For 6 crystals of space group P2 that contain tin, the band gap and lattice parameter c were calculated with LDA using VASP 6.6.1, and the results are given below.

```
crystal    band gap (eV)  c (Å)
HfSiSnO6            3.46   5.66
SiSnCO6             2.53   4.96
SiGe2Sn             0.00   3.90
Hf2TiSnO8           3.10   5.83
SiSnPbO6            1.45   5.64
SiGeSnO6            2.95   5.45
```

A larger band gap generally went together with a larger lattice parameter c. HfSiSnO6 and Hf2TiSnO8 did not follow this tendency. HfSiSnO6 had the larger band gap of the two (3.46 eV against 3.10 eV), but its lattice parameter c of 5.66 Å was smaller than the 5.83 Å of Hf2TiSnO8. The largest band gap was found for HfSiSnO6, at 3.46 eV. The smallest band gap belonged to SiGe2Sn, at 0.00 eV.